**Worked example: density and volume per atom of crystals of two elements**

In this example, 10 crystals of two elements are compared. Their density and volume per atom were calculated with PBE, using the unnamed plane-wave code. No calculation is needed for the mean atomic mass, since it follows from the formula of each crystal.

```
crystal              density (g/cm³)  volume per atom (Å³)  mean atomic mass (u)
ZnF2 (fluorite)                  5.2                  10.9                 34.46
Be2Pd (P4/mmm)                   5.3                  13.0                 41.48
WSi4 (Im-3m)                     5.5                  17.9                 59.24
BSe3 (Cu3Au type)                5.6                  18.5                 61.93
SnSe (I4/mmm)                    5.9                  27.6                 98.84
SnO2 (Cmm2)                      6.6                  12.6                 50.24
Co2S (antifluorite)              7.3                  11.3                 49.98
WSe2 (P-1)                       7.8                  24.3                113.93
MgW (P4/mmm)                     8.9                  19.4                104.07
Ta4In (I4/m)                    14.6                  19.1                167.72
```

A larger volume per atom mostly goes with a higher mean atomic mass in this table, but not in every case. Not all crystals follow the trend, as SnSe and Ta4In show. The volume per atom is larger for SnSe (27.6 Å³ versus 19.1 Å³), but the mean atomic mass of SnSe, 98.84 u, is lower than that of Ta4In, 167.72 u. MgW and Ta4In have nearly the same volume per atom, 19.4 Å³ and 19.1 Å³, but clearly different values of mean atomic mass: 104.07 u for MgW and 167.72 u for Ta4In.

The densities given by PBE are usually slightly too low, because the volumes it gives are usually slightly larger than measured.